Volume per atom and formation energy: results for crystals of space group Cmcm that contain rhodium

For 9 crystals of space group Cmcm that contain rhodium, volume per atom and formation energy were calculated with PBE using VASP. The results are listed below. Mean atomic mass comes directly from the chemical formula, not from the calculations.

```
crystal      volume per atom (Å³)  mean atomic mass (u)  formation energy (eV/atom)
V3RhB3                      10.04                 41.17                       -0.63
Mn2RhC2                      9.89                 47.36                        0.38
Y2V2Al7Rh3                  16.73                 55.52                       -0.63
Fe2CoRh                     12.56                 68.38                       -0.03
Pr2V9PdRh2                  16.81                 75.18                       -0.01
Pr2Ga9Ni2Rh                 17.12                 80.69                       -0.56
V2PdRh2                     14.13                 82.82                       -0.28
Ho2V4Rh                     18.06                 90.93                        0.17
TbCoRh4                     16.11                104.92                       -0.19
```

Across these crystals, mean atomic mass and formation energy vary without a clear connection.